**Formation energy, maximum zone-centre phonon frequency without LO shift, minimum optical phonon frequency and mean nearest-neighbour distance for a set of crystals that contain chlorine**

In this example we computed the formation energy, maximum zone-centre phonon frequency without LO shift, minimum optical phonon frequency and mean nearest-neighbour distance of 8 crystals that contain chlorine. Every calculation used PET-OMat-S+D3(BJ) and was run in UPET 0.3.1.

| crystal | structure | formation energy (eV/atom) | max. phonon at Γ, no LO shift (cm⁻¹) | min. optical phonon at Γ (cm⁻¹) | mean nearest-neighbour distance (Å) |
|---|---|---|---|---|---|
| Ti4BrN4Cl3 | Fmm2 | -1.6766 | 780 | 73 | 2.161 |
| Sr2P2CCl2 | C2/m | -1.2757 | 1309 | 45 | 2.366 |
| ZnCdCl4 | P2/m | -1.3311 | 246 | 54 | 2.509 |
| TiPbI3Cl3 | P3 | -1.3344 | 326 | 29 | 2.593 |
| NaAgCl2 | R3m | -1.2494 | 232 | 11 | 2.599 |
| CuBiCl4 | C2/m | -0.9390 | 242 | -85 | 2.620 |
| CdHgCl4 | C2/m | -1.0843 | 220 | 35 | 2.667 |
| YInTe2Cl2 | Pc | -1.3559 | 250 | 36 | 2.676 |

The maximum zone-centre phonon frequency without LO shift and the mean nearest-neighbour distance tended to move in opposite directions. Crystals whose maximum zone-centre phonon frequency without LO shift was higher mostly had a mean nearest-neighbour distance that was smaller. Not all crystals followed this. Compared with NaAgCl2, YInTe2Cl2 had a higher maximum zone-centre phonon frequency without LO shift, 250 cm⁻¹ against 232 cm⁻¹, and still a larger mean nearest-neighbour distance, 2.676 Å against 2.599 Å. Of all the crystals, YInTe2Cl2 had the largest mean nearest-neighbour distance (2.676 Å), while Ti4BrN4Cl3 had the smallest (2.161 Å). The table showed phonon frequencies, and a few of them were negative. A negative value here was the usual way to write an imaginary frequency, and it meant that this form of the structure was not stable.